Computed ionisation energy and minimum direct gap for films that contain phosphorus

We calculated the ionisation energy and minimum direct gap of 10 films that contain phosphorus. The method was PBE+D3. The calculations ran in CP2K. The structures used here come from an earlier relaxation with PBE.

```
crystal             crystal structure    film  ionisation energy (eV)  minimum direct gap (eV)
Al2Ga3As3P2(11-20)                R3m   4.0 Å                    5.61                      2.0
GaInSbP(11-20)                    R3m   4.3 Å                    5.27                      1.6
AgPS3(110)                       C2/m  22.6 Å                    5.69                      1.5
In3Sb2P(11-20)                   P3m1   4.5 Å                    4.98                      1.5
Ga4SbAsP2(11-20)                  R3m   8.1 Å                    4.90                      1.3
Ga2In2AsP3(11-20)                 R3m  10.2 Å                    5.14                      1.1
CdSnSbP(11-20)                    R3m   4.4 Å                    5.23                      1.1
Li3P(11-20)                  P6_3/mmc   8.5 Å                    4.09                      1.0
K4ZnP2(11-20)                    R-3m  14.2 Å                    2.77                      0.4
K3P(0001)                    P6_3/mmc  15.2 Å                    2.11                      0.3
```

The ionisation energy ranges from 2.11 eV for K3P(0001) to 5.69 eV for AgPS3(110). Crystals with a larger minimum direct gap mostly have a higher ionisation energy as well. The tendency does not hold for In3Sb2P(11-20) and CdSnSbP(11-20). The minimum direct gap of In3Sb2P(11-20) is 1.5 eV, that of CdSnSbP(11-20) is 1.1 eV. The ionisation energy of In3Sb2P(11-20) is 4.98 eV, that of CdSnSbP(11-20) is 5.23 eV, so it is lower for In3Sb2P(11-20). 4 crystals in the table contain gallium. Their mean ionisation energy is 5.23 eV. The mean for the others is 4.15 eV.